Calculated lattice parameter a and maximum zone-centre phonon frequency without LO shift for crystals with the fluorite structure

We start from 13 crystals with the fluorite structure. For each of them the table gives the lattice parameter a and maximum zone-centre phonon frequency without LO shift, calculated at the PBE level with CP2K 2026.2.

```
crystal	a (Å)	max. phonon at Γ, no LO shift (cm⁻¹)
LuH2	5.0126	1178
CoSi2	5.3599	331
CaH2	5.3729	941
NiSi2	5.4353	316
CeO2	5.4775	397
NiCu2	5.5017	253
CaF2	5.5453	307
SrH2	5.8793	844
TiSi2	5.9597	292
TiAl2	6.2101	316
ZrS2	6.2749	261
PtSn2	6.5902	136
ZrSe2	6.6142	150
```

In most cases, the crystal with the larger lattice parameter a has the lower maximum zone-centre phonon frequency without LO shift. TiAl2 and NiCu2 go against this. The lattice parameter a is larger for TiAl2 (6.2101 Å) than for NiCu2 (5.5017 Å), whereas the maximum zone-centre phonon frequency without LO shift of TiAl2, 316 cm⁻¹, is higher than that of NiCu2, 253 cm⁻¹. SrH2 and NiSi2 likewise do not follow the pattern, because SrH2 combines the larger lattice parameter a (5.8793 Å versus 5.4353 Å) with a maximum zone-centre phonon frequency without LO shift that is higher (844 cm⁻¹ versus 316 cm⁻¹). If we take only the 3 crystals that contain hydrogen, we find a mean lattice parameter a of 5.4216 Å, compared with 5.8969 Å for all others. Compare CoSi2 and CaH2. The lattice parameter a hardly differs (5.3599 Å against 5.3729 Å), while the maximum zone-centre phonon frequency without LO shift differs clearly (331 cm⁻¹ against 941 cm⁻¹).